Computed maximum gap near the Fermi level, outward shift of the neighbours and maximum shift of a host atom in a set of point defects in crystals that contain sulfur

This table holds calculated maximum gap near the Fermi level, outward shift of the neighbours and maximum shift of a host atom for 9 point defects in crystals that contain sulfur. The method was r2SCAN, and the unnamed program.

| crystal | crystal structure | defect | max. gap near the Fermi level (eV) | mean outward shift of neighbours (Å) | max. shift of a host atom (Å) |
|---|---|---|---|---|---|
| SiS2 | I-42d | S vacancy, cell of 23 atoms | 3.09 | -0.334 | 0.49 |
| Zn4SeS3 | P-43m | S vacancy, cell of 31 atoms | 2.13 | -0.297 | 0.30 |
| MgZn3Se2S2 | P3m1 | S vacancy (next to 3 Mg and 1 Zn), cell of 31 atoms | 1.92 | -0.243 | 0.61 |
| GaInS3 | R3c | Ga-on-In antisite, cell of 40 atoms | 0.76 | -0.104 | 0.14 |
| Pb7TeSeS5 | R3m | S vacancy (site 2 of 5), cell of 41 atoms | 0.39 | -0.078 | 0.11 |
| MgS | P3m1 | S-on-Mg antisite (site 7 of 8), cell of 64 atoms | 1.19 | 0.096 | 0.12 |
| Tl3SbS3 | R3m | Tl vacancy, cell of 27 atoms | 1.86 | 0.129 | 0.23 |
| Zn3Hg3Te2Se3S | P31m | Hg-on-Zn antisite, cell of 36 atoms | 0.31 | 0.167 | 0.18 |
| TiSnS4 | Imma | Sn vacancy, cell of 35 atoms | 0.29 | 0.316 | 0.85 |

Among these crystals the maximum gap near the Fermi level is largest for the S vacancy in SiS2 (3.09 eV) and smallest for the Sn vacancy in TiSnS4 (0.29 eV). As a tendency, the crystals whose maximum gap near the Fermi level is larger show a smaller outward shift of the neighbours. Compared with the Ga-on-In antisite in GaInS3, the Tl vacancy in Tl3SbS3 has a larger maximum gap near the Fermi level, 1.86 eV against 0.76 eV. Its outward shift of the neighbours, however, is larger: 0.129 Å against -0.104 Å.